# Calculated density of states near the Fermi level and defect formation energy across point defects in crystals that contain silver

For 17 point defects in crystals that contain silver, the table reports density of states near the Fermi level and defect formation energy. All entries come from PBE calculations run in VASP 6.6.1.

| crystal | crystal structure | defect | DOS within 0.4 eV of the Fermi level (states/eV per atom) | defect formation energy (eV) |
|---|---|---|---|---|
| CuAgAs2S2 | Pmn2_1 | Cu-on-S antisite (next to 3 Ag and 1 As), cell of 24 atoms | 0.18 | 2.03 |
| Al5Cu4Ag | C2/m | Cu vacancy (12-fold site), cell of 29 atoms | 0.22 | 0.65 |
| VAlAg2O4 | P-3m1 | Ag vacancy, cell of 31 atoms | 0.25 | -0.34 |
| Ag3Sb | Pmmn | Sb vacancy, cell of 31 atoms | 0.28 | 0.85 |
| Ag6SnSb | Pmm2 | Sb-on-Ag antisite (site 3 of 4), cell of 32 atoms | 0.28 | 0.91 |
| Ag3Pd | Cu3Au type | Pd vacancy, cell of 31 atoms | 0.29 | 0.75 |
| InCu2Ag3 | P-6m2 | Cu-on-In antisite, cell of 24 atoms | 0.30 | -0.57 |
| ZnInAg6 | P4/mmm | In vacancy, cell of 31 atoms | 0.30 | 0.76 |
| Li2MgZnAg4 | R-3m | Li-on-Mg antisite, cell of 32 atoms | 0.31 | 0.06 |
| Li2AgSn | Heusler | Sn vacancy, cell of 31 atoms | 0.34 | 0.90 |
| LiAg | P3m1 | Ag vacancy (site 1 of 2), cell of 35 atoms | 0.35 | 0.92 |
| Ga2Ag | P4/mmm | Ag vacancy, cell of 23 atoms | 0.38 | 0.29 |
| AgPb | CsCl type | Ag vacancy, cell of 31 atoms | 0.40 | 0.04 |
| AgSn2 | fluorite | Sn vacancy, cell of 23 atoms | 0.46 | 0.39 |
| AgO | P4_2/mmc | Ag vacancy, cell of 31 atoms | 0.48 | 0.81 |
| AgW3 | P2/m | W vacancy (site 2 of 2), cell of 23 atoms | 0.70 | 2.56 |
| Ti2Ag | I4/mmm | Ti vacancy, cell of 26 atoms | 0.86 | 2.26 |

Comparing density of states near the Fermi level with defect formation energy across the entries reveals no clear pattern. The 3 crystals that contain copper have a mean density of states near the Fermi level of 0.23 states/eV per atom, the others one of 0.41 states/eV per atom. At 0.86 states/eV per atom, the density of states near the Fermi level of the Ti vacancy in Ti2Ag is the highest listed. The Cu-on-S antisite in CuAgAs2S2 sits at the other end with 0.18 states/eV per atom.

Energies refer to neutral defects and to atoms exchanged with the pure elements.